### Ionisation energy, surface energy and mean nearest-neighbour distance of films that contain lead

We calculated the ionisation energy, surface energy and mean nearest-neighbour distance of 15 films that contain lead with PBEsol, using VASP. The results are listed below.

| crystal | crystal structure | film | ionisation energy (eV) | surface energy (J/m²) | mean nearest-neighbour distance (Å) |
|---|---|---|---|---|---|
| PbGeO3(001) | C2/m | 20.1 Å | 5.33 | 0.357 | 1.9475 |
| PbO2(001) | rutile | 6.8 Å | 6.84 | 1.195 | 2.0938 |
| HgPbS2(11-20) | R3m | 8.2 Å | 5.28 | 0.225 | 2.5326 |
| CdPbSeS(11-20) | R3m | 4.0 Å | 5.15 | 0.184 | 2.5770 |
| SnPbSeS(11-20) | P3m1 | 6.2 Å | 4.85 | 0.400 | 2.6206 |
| GeSn2Pb(11-20) | P3m1 | 4.5 Å | 4.41 | 0.476 | 2.7040 |
| SnPbSe2(11-20) | R-3m | 4.3 Å | 4.67 | 0.251 | 2.7578 |
| Pb2SeS(100) | P4/nmm | 8.5 Å | 4.56 | 0.333 | 2.7858 |
| SnPbTeSe(11-20) | R3m | 8.8 Å | 4.61 | 0.325 | 2.8426 |
| Cd2Pb3Te4Se(11-20) | R-3m | 8.8 Å | 4.80 | 0.291 | 2.8514 |
| Pb3TeSe2(010) | P2_1/m | 4.4 Å | 4.79 | 0.271 | 2.8519 |
| SnPb4Se5(110) | I4/mmm | 12.1 Å | 4.25 | 0.237 | 2.8649 |
| PbSe(001) | rock salt | 15.2 Å | 4.45 | 0.258 | 2.9357 |
| Pb3Te2Se(001) | Immm | 13.4 Å | 4.59 | 0.366 | 3.0104 |
| PbTe(001) | rock salt | 16.1 Å | 4.59 | 0.243 | 3.1138 |

PbO2(001) has the highest ionisation energy in the table, 6.84 eV, and SnPb4Se5(110) has the lowest ionisation energy, 4.25 eV. Crystals with a higher ionisation energy mostly have a smaller mean nearest-neighbour distance.

The tendency does not hold for Pb3TeSe2(010) and GeSn2Pb(11-20). Although Pb3TeSe2(010) has a higher ionisation energy (4.79 eV against 4.41 eV), its mean nearest-neighbour distance of 2.8519 Å is larger than the 2.7040 Å of GeSn2Pb(11-20). For the 10 entries that contain selenium, the mean ionisation energy comes to 4.67 eV. The other entries average 5.29 eV. Similar ionisation energies do not guarantee similar mean nearest-neighbour distances: PbGeO3(001) has 5.33 eV and 1.9475 Å, HgPbS2(11-20) has 5.28 eV and 2.5326 Å.